Listed below are 8 crystals that contain carbon with their volume per atom and density. All values were computed with PBEsol using VASP 6.6.1.

| crystal | structure | volume per atom (Å³) | density (g/cm³) |
|---|---|---|---|
| NaAuC2N2 | R-3 | 17.1 | 4.4 |
| Zr2BC2 | I4/mmm | 11.8 | 6.1 |
| CeMo2Si2C | P4/mmm | 15.4 | 7.2 |
| La2C2BrN4Cl | P-1 | 16.0 | 4.9 |
| ScZnGaC2 | P-4m2 | 13.6 | 5.0 |
| TaNbSi2C4 | P-42m | 12.2 | 6.4 |
| V3WC4 | Pm-3m | 9.2 | 8.7 |
| Ta3CN2 | C2/m | 10.7 | 15.1 |

The density ranges from 4.4 g/cm³ for NaAuC2N2 to 15.1 g/cm³ for Ta3CN2. The table shows a broad inverse relation between density and volume per atom: a higher density usually accompanies a smaller volume per atom. Counter to this, CeMo2Si2C combines a higher density than Zr2BC2 (7.2 g/cm³ against 6.1 g/cm³) with a larger volume per atom (15.4 Å³ against 11.8 Å³). Density is the mean atomic mass divided by the volume per atom. For CeMo2Si2C the mean atomic mass is 67 u, for Zr2BC2 it is 43 u. This difference outweighs the larger volume per atom of CeMo2Si2C, so CeMo2Si2C is the denser crystal.